Calculated values of electron affinity and ionisation energy for sheets that contain sulfur

Calculations with HSE06@PBE, carried out in GPAW, gave the electron affinity and ionisation energy of 10 sheets that contain sulfur shown in the table. These calculations were performed on structures previously relaxed with r2SCAN+D3(BJ).

```
crystal      form  electron affinity (eV)  ionisation energy (eV)
ZrSn3S8  2 layers                     5.5                    7.25
WS2      3 layers                     3.6                    5.38
As2S3    2 layers                     3.5                    6.44
HfSeS    3 layers                     4.8                    6.23
WSeS     3 layers                     3.5                    5.16
HfPt2S6  2 layers                     4.5                    6.74
ZrS2     2 layers                     4.8                    6.99
MoSeS    3 layers                     3.7                    5.29
W2SeS3   2 layers                     3.3                    5.10
Bi2S3    3 layers                     5.1                    6.48
```

In most cases, a larger electron affinity was accompanied by a higher ionisation energy. Compared with As2S3, MoSeS had a larger electron affinity (3.7 eV against 3.5 eV) but a lower ionisation energy (5.29 eV against 6.44 eV), contrary to the trend. Grouping the crystals showed that the 3 that contain tungsten had an average electron affinity of 3.5 eV, while the remaining ones had an average of 4.6 eV.